Overview of the calculated substitution energy and maximum gap near the Fermi level of lead-doped crystals

For 13 lead-doped crystals, the substitution energy and maximum gap near the Fermi level were calculated with PBEsol using GPAW, and the results are given in the table.

```
crystal,crystal structure,defect,substitution energy (eV),max. gap near the Fermi level (eV)
BaF2,fluorite,"Pb-doped, cell of 24 atoms",4.71,5.8
NaScO2,R-3m,"Pb-doped, +4.5% biaxial strain in the (0001) plane, cell of 28 atoms",3.97,3.0
Sr4SnO6,R-3c,"Pb-doped, cell of 44 atoms",2.59,2.6
AlGaCl6,–,"Pb-doped, sheet, cell of 32 atoms",1.71,2.5
Sr2GeS4,P2_1/m,"Pb-doped, cell of 28 atoms",3.48,2.0
Li3SbS3,R-3,"Pb-doped, cell of 28 atoms",0.33,1.9
ScAl2InN4,I-4,"Pb-doped, −1% biaxial strain in the (001) plane, cell of 32 atoms",2.31,1.6
GaInSeS,–,"Pb-doped, sheet, cell of 36 atoms",1.42,1.1
GeSe,–,"Pb-doped, sheet, cell of 32 atoms",-0.32,0.9
InAlN2,I-42d,"Pb-doped, +1.2% biaxial strain in the (001) plane, cell of 32 atoms",2.09,0.9
GeSb2Te3Se,–,"Pb-doped, sheet, cell of 28 atoms",-0.08,0.6
NbZn2BiN4,Pm,"Pb-doped, −0.75% biaxial strain in the (010) plane, cell of 32 atoms",0.49,0.5
SiGe,P-3m1,"Pb-doped, cell of 32 atoms",1.22,0.3
```

Crystals with a larger maximum gap near the Fermi level tend to have a higher substitution energy as well. One deviation is seen for Pb-doped Li3SbS3 compared with Pb-doped InAlN2: the maximum gap near the Fermi level is larger for Pb-doped Li3SbS3 (1.9 eV) than for Pb-doped InAlN2 (0.9 eV), whereas the substitution energy of Pb-doped Li3SbS3 (0.33 eV) is lower than that of Pb-doped InAlN2 (2.09 eV).

In the comparison of Pb-doped GeSe with Pb-doped SiGe, a similar deviation is observed. The larger maximum gap near the Fermi level is found for Pb-doped GeSe, with 0.9 eV against 0.3 eV, while the substitution energy of Pb-doped GeSe, -0.32 eV, is lower than the 1.22 eV calculated for Pb-doped SiGe. The highest substitution energy in the table is found for Pb-doped BaF2 (4.71 eV), and the lowest substitution energy for Pb-doped GeSe (-0.32 eV). The defects are treated as neutral, and their energies refer to atoms exchanged with the pure elements.